On the lattice parameter a and effective electron mass of crystals of space group Fm-3m that contain oxygen

For 10 crystals of space group Fm-3m that contain oxygen, the lattice parameter a and effective electron mass were calculated with r2SCAN using GPAW, and the results are given in the following table. The mean atomic mass was determined from the chemical formula and not from the calculations. Calculations of this type could not tell whether each of the crystals was possible to make, and a number of them existed only on paper.

```
crystal,mean atomic mass (u),a (Å),electron mass (mₑ)
Ba2TaBiO6,76,8.6161,0.791
BaSrTi2O6,42,7.9240,0.615
Sr2MgTeO6,42,7.9111,0.398
Sr2ZrPbO6,57,8.3531,0.381
Sr2YSbO6,48,8.2918,0.376
Ba2MgTeO6,52,8.1393,0.371
Rb2NbSbO6,48,8.0348,0.339
MgGe2TeO6,39,7.7588,0.339
TiGe2SnO6,41,7.8590,0.309
Rb2NbBiO6,57,8.2259,0.250
```

Of the crystals in the table, Ba2TaBiO6 had the largest lattice parameter a, at 8.6161 Å, and MgGe2TeO6 the smallest, at 7.7588 Å. On the whole, where the mean atomic mass was higher, the lattice parameter a was larger too. This tendency did not hold for Ba2MgTeO6 and Sr2YSbO6. Although Ba2MgTeO6 had the higher mean atomic mass (52 u against 48 u), its lattice parameter a of 8.1393 Å was smaller than the 8.2918 Å of Sr2YSbO6.